### Calculated elastic constant C12, Debye temperature and Young's modulus of crystals of space group R3m

The table lists 20 crystals of space group R3m with their elastic constant C12, Debye temperature and Young's modulus, calculated with SevenNet-l3i5 in SevenNet.

| crystal | C12 (GPa) | elastic Debye temperature (K) | Young's modulus (GPa) |
|---|---|---|---|
| In5As4P | 34.5 | 229 | 60.5 |
| AlGa2In2As5 | 36.1 | 262 | 69.2 |
| GaHgSbS | 22.7 | 178 | 42.7 |
| GaInSb2 | 23.7 | 171 | 37.9 |
| TiMoC | 133.6 | 433 | 167.1 |
| TiNbSiC | 89.2 | 492 | 180.1 |
| AlTlSeS | 35.6 | 214 | 54.2 |
| ZrSnSe3 | 41.4 | 157 | 28.6 |
| VMoC | 180.7 | 430 | 173.0 |
| Al4Sb2AsP | 36.2 | 297 | 66.7 |
| AlInCdO4 | 111.0 | 371 | 108.7 |
| HfMoSiC | 115.3 | 380 | 185.6 |
| B5SbAs4 | 76.9 | 454 | 154.2 |
| ScInCdO4 | 120.2 | 358 | 102.4 |
| Al5AsP4 | 57.9 | 466 | 101.9 |
| Zr2HfCrN4 | 195.0 | 436 | 197.7 |
| GaInSbP | 25.8 | 243 | 63.0 |
| Al2Cu2Pt | 129.8 | 324 | 131.1 |
| BaSrTi2O6 | 74.2 | 387 | 105.8 |
| Ga2In3Sb3As2 | 30.1 | 180 | 40.6 |

The highest Young's modulus in the table is found for Zr2HfCrN4 (197.7 GPa), the lowest for ZrSnSe3 (28.6 GPa). The Debye temperature and the Young's modulus tend to increase together. An exception is Al5AsP4: its Debye temperature is higher than that of HfMoSiC (466 K against 380 K), yet its Young's modulus is lower (101.9 GPa against 185.6 GPa). A mean Young's modulus of 176.4 GPa is found for the 4 crystals that contain carbon, against 85.3 GPa for the rest. Similar Debye temperature, different Young's modulus: HfMoSiC has 380 K and 185.6 GPa, BaSrTi2O6 has 387 K and 105.8 GPa.